A table of crystals of space group P-62m that contain silicon with lattice parameter a and formation energy

We ran PBEsol in GPAW on 11 crystals of space group P-62m that contain silicon. What came out is the lattice parameter a and formation energy you see in the table.

```
crystal       a (Å)  formation energy (eV/atom)
HfRhSi       6.4401                     −1.0800
Ti3Pt3Si2Ge  6.4079                     −0.9365
TiCoSi       5.9641                     −0.8552
PdPtSi       6.4138                     −0.7516
Pd6SiGe2     6.5899                     −0.6533
LiYSi        6.9385                     −0.6399
Ta3V7Si6     7.2317                     −0.6261
NiIrSi       5.8530                     −0.5433
YGaSi        7.0526                     −0.5403
Pt6SiGe2     6.6098                     −0.4922
PdWSi        6.1627                     −0.2331
```

The formation energy doesn't tell you much about the lattice parameter a here. They aren't related in any clear way. Which crystal has the highest formation energy? That's PdWSi, at −0.2331 eV/atom. The lowest belongs to HfRhSi, at −1.0800 eV/atom. Here's a pair worth a look. Formation energy: −0.5433 eV/atom for NiIrSi, −0.5403 eV/atom for YGaSi. Close. Lattice parameter a: 5.8530 Å and 7.0526 Å. Not close.